Poisson's ratio, transverse speed of sound, volume per atom and Young's modulus in a set of crystals of space group Pmmm that contain silicon

For 12 crystals of space group Pmmm that contain silicon, the Poisson's ratio, transverse speed of sound, volume per atom and Young's modulus were calculated with PET-OMat-S, using UPET, and are listed in the table.

| crystal | Poisson's ratio | transverse speed of sound (km/s) | volume per atom (Å³) | Young's modulus (GPa) |
|---|---|---|---|---|
| NbVW2Si4Ge4 | 0.20 | 3.834 | 14.652 | 305 |
| Ta3Si5 | 0.26 | 3.210 | 15.467 | 238 |
| TaNbSi2 | 0.30 | 2.976 | 15.931 | 198 |
| TiTaSi2 | 0.31 | 2.988 | 15.300 | 180 |
| ZrTa3Si4 | 0.31 | 2.675 | 16.426 | 177 |
| TiNbSi2 | 0.31 | 3.464 | 15.384 | 167 |
| HfNbSi2 | 0.32 | 2.695 | 16.783 | 155 |
| Hf2TiTaSi4 | 0.35 | 2.287 | 16.522 | 124 |
| TaCoSi2 | 0.39 | 2.112 | 13.322 | 114 |
| Ti3NbSi2Ge2 | 0.35 | 2.674 | 15.804 | 111 |
| ZrTiSi2 | 0.36 | 2.634 | 16.483 | 93 |
| ZrNbNi2Si4 | 0.40 | 2.227 | 14.363 | 83 |

- As a rule, the Poisson's ratio is lower where the Young's modulus is higher, though the trend is not strict.
- For TaCoSi2 and Ti3NbSi2Ge2, the relation is reversed. The Young's modulus of TaCoSi2 is higher (114 GPa against 111 GPa), but its Poisson's ratio is higher (0.39 against 0.35).
- At 0.40, the Poisson's ratio of ZrNbNi2Si4 is the highest in the set. At the other end is NbVW2Si4Ge4, with 0.20.